## A table of lattice parameter a and density of states near the Fermi level for crystals of the NiAs type

Here we look at 13 crystals of the NiAs type. Their lattice parameter a and density of states near the Fermi level were calculated with WC, using GPAW 26.7.0, and are given in the table.

\begin{tabular}{lrr}
\hline
crystal & a (Å) & DOS within 0.2 eV of the Fermi level (states/eV per atom) \\
\hline
TaN & 2.949 & 0.17 \\
NbN & 2.956 & 0.20 \\
BP & 3.043 & 0.27 \\
GeC & 3.053 & 0.27 \\
AuSn & 4.332 & 0.33 \\
AgSn & 4.339 & 0.37 \\
PtSn & 4.127 & 0.37 \\
AuBi & 4.571 & 0.39 \\
NbAs & 3.368 & 0.40 \\
PdSe & 3.831 & 0.47 \\
VN & 2.731 & 0.48 \\
NiAs & 3.615 & 0.58 \\
NbS & 3.157 & 1.05 \\
\hline
\end{tabular}

Looking at the density of states near the Fermi level, the two ends are NbS (1.05 states/eV per atom) and TaN (0.17 states/eV per atom). Knowing the lattice parameter a of a crystal in this table does not tell us much about its density of states near the Fermi level.